The 11 films with (001) faces below are listed with their work function and density of states near the Fermi level, computed by PBEsol in Quantum ESPRESSO 7.5.

```
crystal        crystal structure                     film  work function (eV)  DOS within 0.2 eV of the Fermi level (states/eV per atom)
NaLi3HN(001)                   –  10 Å, Na at the surface                2.40                                                      0.325
ScN(001)               rock salt                   17.9 Å                3.62                                                      0.020
Li2CuAg3(001)                  –  14 Å, Cu at the surface                3.80                                                      0.297
Ta(001)                      bcc                   19.7 Å                3.90                                                      1.023
WMo(001)                       –   10 Å, W at the surface                4.30                                                      0.707
Ag(001)                      fcc                    8.2 Å                4.35                                                      0.288
PtRu2(001)                  Immm                    8.2 Å                4.37                                                      1.589
Ni2PdSi3(001)                  –   8 Å, Pd at the surface                4.63                                                      0.421
Ni3PtSi4(001)                  –  11 Å, Pt at the surface                4.65                                                      0.325
MnAu2(001)                I4/mmm                   12.9 Å                4.91                                                      0.495
Au(001)                      fcc                   22.4 Å                5.23                                                      0.272
```

No crystal in the table exceeds Au(001) in work function (5.23 eV), and none falls below NaLi3HN(001) (2.40 eV). Within this set, the density of states near the Fermi level gives no useful indication of the work function.